The table lists 12 crystals that contain boron together with their volumes per atom, as calculated with PBE in VASP. We did not calculate the mean atomic mass. It is simply worked out from the formula.

```
crystal    structure  volume per atom (Å³)  mean atomic mass (u)
BN              Cmcm                  7.42                    12
Al2BN3        P4/mmm                 11.57                    18
Cr3B4          P-43m                  9.51                    28
Al4B3Sb           P1                 15.12                    33
WB5           P6/mmm                  7.35                    40
B2As3             Cm                 15.89                    49
GaB3As4         Pmm2                 16.08                    50
Ga3BAs4         Amm2                 21.13                    65
AlBSb2           R3m                 24.23                    70
Zr3B      Cu3Au type                 17.92                    71
YbB        CsCl type                 15.82                    92
Pr2B     cubic Laves                 27.96                    98
```

As a rough rule here, the larger the volume per atom, the higher the mean atomic mass. Al2BN3 and WB5 go against this. The volume per atom of Al2BN3 is larger (11.57 Å³ versus 7.35 Å³), but its mean atomic mass, 18 u, is lower than the 40 u of WB5. Likewise, Ga3BAs4 has a larger volume per atom than YbB (21.13 Å³ and 15.82 Å³), while its mean atomic mass is lower, with 65 u for Ga3BAs4 and 92 u for YbB. The volume per atom ranges from 7.35 Å³ for WB5 up to 27.96 Å³ for Pr2B. GaB3As4 and YbB have almost the same volume per atom (16.08 Å³ and 15.82 Å³), but their mean atomic mass differs clearly, 50 u against 92 u.